Using SIESTA with LDA, we obtained the band gaps of 12 crystals of space group Imm2 that contain phosphorus, listed in the table below. Structures used here come from earlier relaxations with PBE. Unlike the other columns, the mean atomic mass comes from the formula and not from the calculations.

```
crystal    band gap (eV)  mean atomic mass (u)
AlGaTlP3           0.619                  65.7
Al2GaP2N           0.394                  33.3
TaNb5P6            0.000                  69.3
Ga7AsP6            1.239                  53.5
AlIn3P2N2          0.000                  57.7
Al2GaAs2P          1.406                  50.8
B5P3N2             0.631                  17.5
Al2InAs2P          1.226                  58.3
In3AsP2            0.000                  80.2
Ta2AsP             0.000                 116.9
TaNbP2             0.000                  84.0
Al3AsP2            1.383                  36.3
```

The table shows a tendency for the band gap to drop as the mean atomic mass rises. An exception appears between Ga7AsP6 (mean atomic mass 53.5 u, band gap 1.239 eV) and Al2GaP2N (mean atomic mass 33.3 u, band gap 0.394 eV). The mean atomic mass is higher for Ga7AsP6, but its band gap is larger.

AlIn3P2N2 and Al2InAs2P nearly match in mean atomic mass (57.7 u and 58.3 u). In band gap they are clearly apart, with 0.000 eV for AlIn3P2N2 and 1.226 eV for Al2InAs2P. Among the 3 crystals that contain tantalum, the band gap averages 0.000 eV. Outside this group the average is 0.766 eV.